### Computed effective hole mass and band gap of crystals of 5 elements

For 14 crystals of 5 elements, the table gives the effective hole mass and band gap. The values come from calculations with r2SCAN+rVV10, carried out in VASP.

```
crystal       structure  hole mass (mₑ)  band gap (eV)
LaYScAlO6            R3            1.82           4.83
WMo3Te4Se3S          Pm            1.32           0.93
W2Mo2Te5Se2S         Cm            1.30           0.81
WMo3Te3Se3S2         Pm            1.12           0.70
WMoTe2SeS          P3m1            0.98           0.57
WMo3TeSe3S4          Pm            0.94           0.91
CsKScAgCl6        F-43m            0.91           3.53
CsKLaAgCl6        F-43m            0.91           3.85
YScAlInN4          P2/m            0.83           1.85
Mg2ZnCdSeS3          Cm            0.55           2.58
MgZn2CdSeS3          Cm            0.47           2.28
Ge4TeSeSO            Pm            0.42           0.62
CsKAgSbCl6        F-43m            0.38           1.51
AlGa2B3As3N3      P-62m            0.21           0.79
```

- The band gap and the effective hole mass show no clear relation in this table.
- At 4.83 eV, the band gap of LaYScAlO6 is the largest in the table. At the other end stands WMoTe2SeS, with 0.57 eV.
- For the 3 crystals that contain scandium, the mean band gap is 3.40 eV. It is 1.41 eV for all other crystals.